**Crystals that contain lead: density of states near the Fermi level and Fermi velocity**

We calculated the density of states near the Fermi level and Fermi velocity of 9 crystals that contain lead with rSCAN. The calculations were run in VASP. The results are in the table. The relaxation of the structures was done beforehand, with PBEsol. We did not calculate the mean atomic mass. It comes directly from the formula of each crystal.

```
crystal           mean atomic mass (u)  DOS within 0.2 eV of the Fermi level (states/eV per atom)  mean Fermi velocity (×10⁵ m/s)
SiSnPbC (P3m1)                    91.5                                                      0.285                            8.36
SnPb (R-3m)                      163.0                                                      0.488                           14.11
SiPbC2 (Pmm2)                     64.8                                                      0.318                            7.48
BaPb (Cmcm)                      172.3                                                      0.356                            4.00
TaGe2Pb (P-4m2)                  133.4                                                      0.590                            4.90
Pb3C (P-4m2)                     158.4                                                      0.484                            6.96
SnPb (CsCl type)                 163.0                                                      0.559                           12.72
SnPb (P2/c)                      163.0                                                      0.534                           10.12
GeSnPbC (Pmm2)                   102.6                                                      0.303                            6.85
```

The highest Fermi velocity belongs to SnPb (R-3m), with 14.11 ×10⁵ m/s. The lowest Fermi velocity belongs to BaPb, with 4.00 ×10⁵ m/s. The density of states near the Fermi level does not tell us much about the Fermi velocity in this table. There is no clear pattern.